Calculations with SevenNet-l3i5 in SevenNet gave the volume per atom and density of 10 crystals of space group I4/m. The table shows the results. The column for mean atomic mass does not come from the calculations. It is taken from the formula.

```
crystal    volume per atom (Å³)  mean atomic mass (u)  density (g/cm³)
CrNi4                     10.92                    57              8.7
Zr4CrN5                   11.72                    49              6.9
Hf4CrN5                   11.42                    84             12.2
Sr2ZrTiO6                 13.31                    41              5.1
Sr2CoWO6                  12.94                    51              6.6
Ti4CrN5                    9.48                    31              5.5
Sr2NbRuO6                 13.07                    47              5.9
Sr2RuSnO6                 13.24                    49              6.2
Ta4C5                     12.22                    87             11.8
VAu4                      17.35                   168             16.1
```

We find no clear link between the mean atomic mass and the volume per atom here. The series Ti4CrN5 9.48 Å³, Zr4CrN5 11.72 Å³, Hf4CrN5 11.42 Å³ changes one element down a group. Its volume per atom follows no single direction.